Listed below are the transverse speed of sound, elastic constant C11 and Poisson's ratio of 14 crystals of three elements, as calculated with PBE in the unnamed plane-wave code.

| crystal | transverse speed of sound (km/s) | C11 (GPa) | Poisson's ratio |
|---|---|---|---|
| HfNbC2 (P4/mmm) | 4.4 | 513.61 | 0.200 |
| TiMn2Mo (Heusler) | 3.7 | 447.08 | 0.296 |
| TaRuN2 (P-3m1) | 3.2 | 420.08 | 0.319 |
| ZrMoN2 (R-3m) | 3.8 | 414.37 | 0.318 |
| Be3HgO4 (I-42m) | 3.4 | 250.77 | 0.301 |
| Lu3InS4 (Pm-3m) | 2.0 | 194.82 | 0.327 |
| SrCd3O4 (Pm-3m) | 2.7 | 178.61 | 0.299 |
| Si4GeSn (P3m1) | 3.7 | 140.27 | 0.216 |
| LiZnP (half-Heusler) | 3.8 | 125.75 | 0.184 |
| LaZnPt2 (P4/mmm) | 1.4 | 114.90 | 0.392 |
| CuAuSn2 (P-3m1) | 1.7 | 102.15 | 0.343 |
| In2AsP (R3m) | 2.3 | 94.93 | 0.282 |
| Sr3AlN3 (P6_3/m) | 2.9 | 89.27 | 0.249 |
| CdPbTe2 (R-3m) | 1.5 | 64.79 | 0.320 |

Crystals with a higher transverse speed of sound tend to have a higher elastic constant C11 as well. The tendency does not hold for LiZnP and TaRuN2. With a transverse speed of sound of 3.8 km/s, LiZnP exceeds TaRuN2 (3.2 km/s), but its elastic constant C11, 125.75 GPa, is lower than that of TaRuN2, 420.08 GPa.